Data brief: formation energy and density of states near the Fermi level of crystals that contain titanium

Calculations with PBEsol in GPAW gave the formation energy and density of states near the Fermi level of 11 crystals that contain titanium, which are listed in the table. No calculation was needed for the mean atomic mass, which followed from the formula.

| crystal | structure | mean atomic mass (u) | formation energy (eV/atom) | DOS within 0.2 eV of the Fermi level (states/eV per atom) |
|---|---|---|---|---|
| TiAl2 | fluorite | 33.94 | 0.277 | 0.7 |
| Ti3Ta2 | P3m1 | 101.10 | 0.128 | 1.4 |
| TiMo3 | Pm-3n | 83.93 | 0.001 | 0.9 |
| TiNbGe2 | R-3m | 71.51 | -0.362 | 0.6 |
| Ti2MnFe | P4/mmm | 51.63 | -0.385 | 0.7 |
| TiZn2Pd | Heusler | 71.26 | -0.398 | 0.5 |
| TiNiSiGe | Pmn2_1 | 51.82 | -0.488 | 0.3 |
| Ti3IrSi4 | Pm | 56.02 | -0.693 | 0.6 |
| Ti4InSnC2 | P-6m2 | 56.13 | -0.791 | 0.4 |
| ZrTiS4 | R-3m | 44.56 | -1.222 | 0.4 |
| Ti3FeS6 | R-3 | 39.18 | -1.329 | 0.5 |

Of all entries, TiAl2 gave the highest formation energy (0.277 eV/atom) and Ti3FeS6 the lowest (-1.329 eV/atom). The formation energy mostly rose with the density of states near the Fermi level across the table. Ti3FeS6 and TiNiSiGe went against this tendency. Ti3FeS6 had the higher density of states near the Fermi level (0.5 states/eV per atom against 0.3 states/eV per atom), yet its formation energy (-1.329 eV/atom) was lower than that of TiNiSiGe (-0.488 eV/atom). The comparison of Ti3IrSi4 with TiZn2Pd also went against the tendency: with the higher density of states near the Fermi level of the two (0.6 states/eV per atom against 0.5 states/eV per atom), Ti3IrSi4 still had the lower formation energy (-0.693 eV/atom against -0.398 eV/atom).